## Crystals of two elements and their calculated density and volume per atom

The following table gives calculated values of density and volume per atom for 9 crystals of two elements. The calculations were carried out in VASP at the BEEF-vdW level. The mean atomic mass listed for each crystal follows from its formula alone and does not come from the calculations.

| crystal | structure | density (g/cm³) | volume per atom (Å³) | mean atomic mass (u) |
|---|---|---|---|---|
| MnIr | P4/mmm | 15.261 | 13.4 | 123.6 |
| Hf2N | CdI2 type | 13.140 | 15.6 | 123.7 |
| VS2 | rutile | 3.603 | 17.7 | 38.4 |
| MgS | P4_2/mnm | 1.939 | 24.1 | 28.2 |
| ZnS | rock salt | 4.770 | 17.0 | 48.7 |
| AlPt3 | I4/mcm | 16.586 | 15.3 | 153.1 |
| TiN | rock salt | 5.332 | 9.6 | 30.9 |
| Cu2Rh | CdI2 type | 9.677 | 13.2 | 76.7 |
| InAs | zinc blende | 5.207 | 30.3 | 94.9 |

As a rule, though not without exceptions, the crystals with a higher mean atomic mass are also those with a higher density. Not all crystals follow the trend, as ZnS and TiN show. The mean atomic mass is higher for ZnS (48.7 u versus 30.9 u), but the density of ZnS, 4.770 g/cm³, is lower than that of TiN, 5.332 g/cm³. Although its atoms are heavier, ZnS is the less dense of the two, because they take up more room: the volume per atom is 17.0 Å³, against 9.6 Å³ for TiN. As density is the mean atomic mass divided by the volume per atom, the larger volume accounts for the result. For the 3 crystals that contain sulfur, the mean density is 3.437 g/cm³, and for all other crystals in the table it is 10.867 g/cm³.